# Point defects in crystals that contain aluminium: calculated defect formation energy and maximum gap near the Fermi level

The values in the table below are the defect formation energy and maximum gap near the Fermi level of 6 point defects in crystals that contain aluminium, calculated with r2SCAN using VASP.

| crystal | crystal structure | defect | defect formation energy (eV) | max. gap near the Fermi level (eV) |
|---|---|---|---|---|
| Al2GaAs2P | Cm | P-on-Ga antisite, cell of 36 atoms | 2.896 | 0.77 |
| Y2ScAlN4 | R3m | N vacancy (next to 6 Y), cell of 31 atoms | 4.388 | 0.48 |
| Mg2Al3GaO8 | R-3m | Ga-on-Mg antisite, cell of 28 atoms | 4.780 | 4.28 |
| Al2In3As5 | R3m | In-on-Al antisite (site 1 of 2), cell of 40 atoms | 0.342 | 0.71 |
| Sc3Al3WO12 | R3 | O interstitial, cell of 39 atoms | 2.510 | 2.43 |
| ZnAlInSe4 | I-4 | Al-on-In antisite, cell of 35 atoms | -0.781 | 2.20 |

I looked for a link between the maximum gap near the Fermi level and the defect formation energy, but within this table there is none that stands out. The Ga-on-Mg antisite in Mg2Al3GaO8 comes out with the largest maximum gap near the Fermi level in the table (4.28 eV), and the N vacancy in Y2ScAlN4 with the smallest maximum gap near the Fermi level (0.48 eV).

All defects here are neutral, with energies given for atoms exchanged with the pure elements.